Listed below are 11 films that contain gadolinium together with their band gap, maximum atomic spin moment and mean nearest-neighbour distance, as calculated with PBEsol in the unnamed plane-wave code.

| crystal | crystal structure | film | band gap (eV) | max. spin moment of an atom (μB) | mean nearest-neighbour distance (Å) |
|---|---|---|---|---|---|
| GdMgGa(10-10) | P-62m | 6.3 Å | 0.0 | 7.087 | 2.8228 |
| GdNbO4(001) | I4_1/a | 5.5 Å | 3.1 | 6.834 | 1.9202 |
| Gd2SO2(0001) | – | 12 Å, S at the surface | 1.7 | 6.856 | 2.4363 |
| GdCd(110) | CsCl type | 21.0 Å | 0.0 | 7.177 | 3.1930 |
| LiGdSe2(11-20) | R-3m | 6.1 Å | 0.3 | 6.894 | 2.6980 |
| LaGdPt6(111) | – | 9 Å, La at the surface | 0.0 | 6.904 | 2.8272 |
| GdS(110) | rock salt | 9.8 Å | 0.0 | 6.843 | 2.7199 |
| Gd10Y5Au3Te12(001) | – | 9 Å, Gd at the surface | 0.0 | 6.960 | 2.9287 |
| GdY5(010) | Amm2 | 3.6 Å | 0.0 | 7.329 | 3.3750 |
| GdScO3(11-20) | – | 7 Å, Sc at the surface | 2.6 | 6.806 | 2.0526 |
| Gd2O3(0001) | – | 12 Å, O at the surface | 3.0 | 6.761 | 2.2977 |

In this set, no crystal exceeds GdY5(010) in mean nearest-neighbour distance (3.3750 Å), and none falls below GdNbO4(001) (1.9202 Å). Crystals with a larger maximum atomic spin moment mostly show a larger mean nearest-neighbour distance too, even if a few do not follow this pattern. One exception is GdNbO4(001): its maximum atomic spin moment of 6.834 μB is larger than that of Gd2O3(0001) (6.761 μB), but its mean nearest-neighbour distance, 1.9202 Å, is smaller than the 2.2977 Å of Gd2O3(0001).